### Table of change in volume per atom and distance to the site's neighbours for point defects in crystals that contain antimony

Here is a table of 21 point defects in crystals that contain antimony with their change in volume per atom and distance to the site's neighbours, all calculated with PET-MAD-S 1.6 in UPET.

```
crystal       crystal structure                                                                defect  change in volume (%)  mean distance to neighbours (Å)
Al3In3Sb5As                Pmm2                                            Sn-doped, cell of 24 atoms                   0.5                             2.75
Ti3Sb                     Pm-3n                                                                25% Cd                  −0.3                             2.92
Cs3Sb2Cl9                  P321                                            Se-doped, cell of 28 atoms                  −1.0                             2.66
Mg6CuSb                    Amm2                                                              8.33% In                  −0.1                             3.11
Al3Ga3Sb2P4                Pmm2                                            Sn-doped, cell of 24 atoms                  −0.2                             2.59
Ga6In2Sb3As5               P3m1                                            Se-doped, cell of 48 atoms                  −0.6                             2.66
Hf2GaSb3                  P-4m2                                                               12.5% W                  −2.0                             2.91
La6Bi3SbAs2                C2/m                                            Te-doped, cell of 36 atoms                  −0.2                             3.34
Al2In4Sb3P3                P3m1                                            Si-doped, cell of 36 atoms                  −0.4                             2.60
SbAs2Te3                   P3m1                                             P-doped, cell of 36 atoms                  −2.3                             2.93
AlIn2SbAs2                 P3m1                                            Cd-doped, cell of 24 atoms                   1.0                             2.72
Cu2BiSb                   P-6m2                      12.5% Cd, −2% biaxial strain in the (0001) plane                  −0.9                             2.74
Mg3BiSb                    P3m1  Li-doped, −0.8% biaxial strain in the (0001) plane, cell of 30 atoms                  −0.2                             3.14
Al4BSbAs4                    Cm                                                              12.5% Zn                  −0.5                             2.44
In4SbAs2P                  P3m1                                            Se-doped, cell of 32 atoms                   1.5                             2.79
Ga4Sb3As                    R3m                                                                25% Si                   0.4                             2.62
Na2Ti2Sb2O               I4/mmm                                                                25% Mg                  −3.9                             2.97
In5BiSb4                    R3m                                            Pb-doped, cell of 30 atoms                   1.1                             2.95
GeSb2Te4                   R-3m                                            In-doped, cell of 28 atoms                   1.0                             3.01
Zr5AgSb3               P6_3/mcm                                                                10% Hf                  −0.3                             3.23
YSb                   rock salt                                            Hf-doped, cell of 32 atoms                  −1.3                             2.98
```

In this table there is no clear relation between the distance to the site's neighbours and the change in volume per atom. Splitting the table helps here: the 6 crystals that contain indium average 0.5 % in change in volume per atom, the others −0.8 %.